We calculated the formation energy and volume per atom of 15 crystals of space group P4/mmm with PBEsol, using Quantum ESPRESSO 7.5, and the results are collected in the table. The column for mean atomic mass is determined by the formula alone, not by the calculations.

```
crystal     formation energy (eV/atom)  mean atomic mass (u)  volume per atom (Å³)
PtPbTeSe                       -0.0715                 152.2                  23.9
LiMgPt6                        -0.4718                 150.2                  14.5
RbTlH2                          0.1868                  73.0                  19.5
NbInPb2O6                      -1.7916                  71.8                  13.7
CsTlGe2Cl6                     -1.1534                  69.5                  27.7
RbLaHf2O6                      -3.3379                  67.7                  13.7
Y2PBr2Cl                       -1.6723                  67.3                  27.6
SrCa6Sn                        -0.1862                  55.8                  36.4
TaNbAl6                        -0.3785                  54.5                  15.6
SrSnSO2                        -1.6630                  54.1                  17.0
Sr2TaFeO6                      -2.6885                  50.8                  12.3
RbLaGe2O6                      -2.1589                  46.6                  11.3
KNaNb2O6                       -2.5846                  34.4                  12.5
Ca2TiNbO6                      -3.0310                  31.7                  12.0
ScHF2                          -2.7473                  21.0                  15.6
```

As a rule, though not a strict one, the crystals with a higher formation energy are also those with a larger volume per atom. RbLaGe2O6 does not fit this tendency: its formation energy is higher than that of RbLaHf2O6 (-2.1589 eV/atom against -3.3379 eV/atom), yet its volume per atom is smaller (11.3 Å³ against 13.7 Å³).

If we separate out the 7 crystals that contain oxygen, their mean volume per atom is 13.2 Å³, against 22.6 Å³ for the rest. Y2PBr2Cl and SrSnSO2 have nearly the same formation energy, -1.6723 eV/atom and -1.6630 eV/atom, yet their volumes per atom differ clearly: 27.6 Å³ against 17.0 Å³.